### Table of distance to the site's neighbours, gap between filled and empty levels and change in volume per atom for selenium-doped crystals that contain oxygen

Using the unnamed code with r2SCAN, the distance to the site's neighbours, gap between filled and empty levels and change in volume per atom were calculated for 8 selenium-doped crystals that contain oxygen. The table shows the results.

| crystal | crystal structure | defect | mean distance to neighbours (Å) | gap between filled and empty levels (eV) | change in volume (%) |
|---|---|---|---|---|---|
| ZnSnO3 | R-3 | Se-doped, cell of 40 atoms | 2.4848 | 0.6 | 2.21 |
| GaInO3 | P6_3/mmc | Se-doped, cell of 30 atoms | 2.4556 | 1.5 | 5.50 |
| TiO2 | P4_2/mnm | Se-doped, cell of 48 atoms | 2.4213 | 1.6 | 3.86 |
| Sr2TiO4 | I4/mmm | Se-doped, cell of 35 atoms | 2.4003 | 1.9 | 6.47 |
| Ga4GeO8 | C2/m | Se-doped, cell of 39 atoms | 2.3941 | 2.5 | 2.06 |
| SrSiO3 | cubic perovskite | Se-doped, cell of 40 atoms | 2.3582 | 2.9 | 11.02 |
| Sc2Ge2O7 | C2/m | Se-doped, cell of 33 atoms | 2.2134 | 3.7 | 2.20 |
| SrAl4O7 | C2/c | Se-doped, cell of 24 atoms | 2.3726 | 3.9 | 4.96 |

Of all the crystals listed, Se-doped SrAl4O7 has the largest gap between filled and empty levels (3.9 eV) and Se-doped ZnSnO3 the smallest (0.6 eV). A larger gap between filled and empty levels mostly goes with a smaller distance to the site's neighbours in this table. Against this tendency, Se-doped SrAl4O7 has a larger gap between filled and empty levels than Se-doped SrSiO3 (3.9 eV against 2.9 eV) and still a larger distance to the site's neighbours (2.3726 Å against 2.3582 Å).